### Yttrium-doped crystals: distance to the site's neighbours and change in volume per atom

Below are 10 yttrium-doped crystals, each with its distance to the site's neighbours and change in volume per atom as calculated with PET-OMAD-S in UPET.

| crystal | crystal structure | defect | mean distance to neighbours (Å) | change in volume (%) |
|---|---|---|---|---|
| BaTi2As2O | P4/mmm | Y-doped, cell of 24 atoms | 3.7197 | -4.133 |
| La2Ti2SiO9 | C2/m | Y-doped, cell of 28 atoms | 2.3993 | -2.863 |
| BaTiO3 | R3m | Y-doped, cell of 35 atoms | 2.7444 | -2.316 |
| SrIn2 | P6_3/mmc | Y-doped, cell of 24 atoms | 3.5227 | -2.077 |
| CaSc2O4 | Cmcm | Y-doped, cell of 42 atoms | 2.3255 | -0.333 |
| LuSe | rock salt | Y-doped, cell of 32 atoms | 2.8350 | 0.310 |
| Cu2ZnSnS4 | I-42m | Y-doped, cell of 32 atoms | 2.5610 | 0.915 |
| Sc2O3 | R-3c | Y-doped, cell of 40 atoms | 2.2376 | 1.389 |
| Ga2O3 | R-3c | Y-doped, cell of 40 atoms | 2.2084 | 2.784 |
| HfSiO4 | Cmmm | Y-doped, cell of 24 atoms | 2.1767 | 2.927 |

Crystals with a larger change in volume per atom mostly have a smaller distance to the site's neighbours. Y-doped La2Ti2SiO9 and Y-doped LuSe are one counterexample. The change in volume per atom of Y-doped LuSe (0.310 %) is larger than that of Y-doped La2Ti2SiO9 (-2.863 %), but the distance to the site's neighbours of Y-doped LuSe (2.8350 Å) is larger than that of Y-doped La2Ti2SiO9 (2.3993 Å).

The same thing happens with Y-doped Cu2ZnSnS4 and Y-doped CaSc2O4. The change in volume per atom of Y-doped Cu2ZnSnS4 is larger (0.915 % against -0.333 %), but its distance to the site's neighbours, 2.5610 Å, is larger than that of Y-doped CaSc2O4, which is 2.3255 Å. The change in volume per atom ranges from -4.133 % for Y-doped BaTi2As2O up to 2.927 % for Y-doped HfSiO4.